The following table reports calculated values of the mean nearest-neighbour distance and work function for 14 single layers, obtained at the PBE level in CP2K 2026.2.

| crystal | mean nearest-neighbour distance (Å) | work function (eV) |
|---|---|---|
| NbVS4 | 2.4008 | 6.17 |
| ZrHf3Sn4Se16 | 2.7125 | 6.11 |
| TiSn2Se6 | 2.6580 | 5.90 |
| NbWSe2S2 | 2.4724 | 5.60 |
| NbSnSe4 | 2.6520 | 5.60 |
| ZrW2MoSe8 | 2.5696 | 5.38 |
| NbW3Se8 | 2.5577 | 5.28 |
| MoSe2 | 2.5531 | 5.06 |
| Si | 2.2511 | 4.75 |
| Rh3IrAs4I4 | 2.5780 | 4.58 |
| InAuTe2 | 2.7887 | 4.36 |
| MnTe | 2.5954 | 4.23 |
| TiCl2 | 2.4849 | 4.12 |
| LaI2 | 3.3988 | 3.98 |

Of the crystals in the table, NbVS4 has the largest work function, at 6.17 eV, while LaI2 has the smallest, at 3.98 eV. The mean nearest-neighbour distances do not follow the work functions in any recognisable way across these crystals. The 3 crystals that contain tin have a mean work function of 5.87 eV, compared with 4.86 eV for the remainder.